The electron affinity, surface energy, band gap and mean nearest-neighbour distance of 15 films with (010) faces were computed with PBEsol. VASP was used for all runs, and the table shows the results.

\begin{tabular}{lrrrrrr}
\hline
crystal & crystal structure & film & electron affinity (eV) & surface energy (J/m²) & band gap (eV) & mean nearest-neighbour distance (Å) \\
\hline
CsPbI3(010) & Pnma & 7.1 Å & 3.381 & 0.18 & 2.5 & 3.208 \\
Zn2CdHg3Te6(010) & Cm & 6.7 Å & 3.780 & 0.20 & 1.6 & 2.660 \\
SrCl2(010) & Pnnm & 13.3 Å & 2.498 & 0.26 & 5.0 & 2.832 \\
Li4BrCl3(010) & C2/m & 5.5 Å & 1.799 & 0.39 & 4.3 & 2.468 \\
Na2SO4(010) & Fddd & 9.8 Å & 2.106 & 0.41 & 4.5 & 1.724 \\
Mg2SeS(010) & Pmmn & 16.0 Å & 3.094 & 0.44 & 1.9 & 2.600 \\
AlGaS3(010) & Cc & 6.4 Å & 3.849 & 0.44 & 2.2 & 2.234 \\
AlIn2SbAs2(010) & Imm2 & 8.6 Å & 4.033 & 0.57 & 0.7 & 2.594 \\
AlB3P2N2(010) & Cm & 6.1 Å & 3.997 & 0.73 & 0.8 & 1.648 \\
LaTaO4(010) & Cmc2\_1 & 7.3 Å & 3.254 & 0.73 & 3.2 & 2.018 \\
SiC(010) & Cm & 5.9 Å & 4.638 & 1.00 & 0.2 & 1.695 \\
Al2InP3(010) & Imm2 & 5.9 Å & 5.221 & 1.01 & 0.3 & 2.378 \\
In2SiSnO7(010) & Cm & 4.4 Å & 4.551 & 1.18 & 1.7 & 1.849 \\
YNbO4(010) & C2/c & 10.9 Å & 3.725 & 1.30 & 3.4 & 1.926 \\
AlBN2(010) & Cm & 6.7 Å & 2.834 & 2.15 & 2.1 & 1.560 \\
\hline
\end{tabular}

Of all crystals in the table, SrCl2(010) has the largest band gap and SiC(010) the smallest. Crystals with a larger electron affinity mostly have a smaller band gap. YNbO4(010) and AlBN2(010) go against this. YNbO4(010) has a larger electron affinity (3.725 eV against 2.834 eV), yet its band gap is larger (3.4 eV against 2.1 eV). CsPbI3(010) and Mg2SeS(010) also break the trend. CsPbI3(010) has the larger electron affinity (3.381 eV against 3.094 eV), but its band gap is larger (2.5 eV against 1.9 eV). The 3 crystals that contain indium have a mean band gap of 0.9 eV. The others have a mean of 2.6 eV.